# Calculated effective electron mass and minimum direct gap of crystals that contain oxygen

This table gives effective electron mass and minimum direct gap for 10 crystals that contain oxygen. The values are not measured. They were calculated with PBEsol+U, using SIESTA. The structures used here are not relaxed with the same method. They were relaxed earlier with PBEsol. The mean atomic mass in the table is not a result of the calculations. It follows directly from the chemical formula.

```
crystal     structure  mean atomic mass (u)  electron mass (mₑ)  minimum direct gap (eV)
KTi2BiO6         Pmm2                  44.0               1.317                    3.310
MnGa2O4        spinel                  36.9               0.267                    1.871
HfSi3O8            C2                  32.6               0.695                    5.421
LuNbO4           P2_1                  55.3               1.744                    2.726
LaNbO4         Pmc2_1                  49.3               1.900                    2.864
Li8SnO6        P6_3cm                  18.0               0.574                    2.450
GeSn3O8            P2                  46.4               0.163                    1.056
La2CrO6         I-42m                  47.3               1.377                    2.736
Ti3GeO8            P2                  28.7               1.373                    2.728
ScGa3Cu4O8      P-3m1                  39.8               0.465                    1.937
```

Of all crystals in the table, LaNbO4 has the largest effective electron mass and GeSn3O8 the smallest. The minimum direct gap and the effective electron mass tend to rise together: a larger minimum direct gap usually goes with a larger effective electron mass. The tendency does not hold for HfSi3O8 and LuNbO4. For HfSi3O8, the minimum direct gap is 5.421 eV and the effective electron mass is 0.695 mₑ. For LuNbO4, they are 2.726 eV and 1.744 mₑ. So HfSi3O8 has the larger minimum direct gap but the smaller effective electron mass. Likewise, KTi2BiO6 does not follow the tendency when set against La2CrO6. With 3.310 eV, KTi2BiO6 has the larger minimum direct gap, while La2CrO6 has 2.736 eV. The effective electron mass of KTi2BiO6, however, is smaller: 1.317 mₑ, where La2CrO6 has 1.377 mₑ.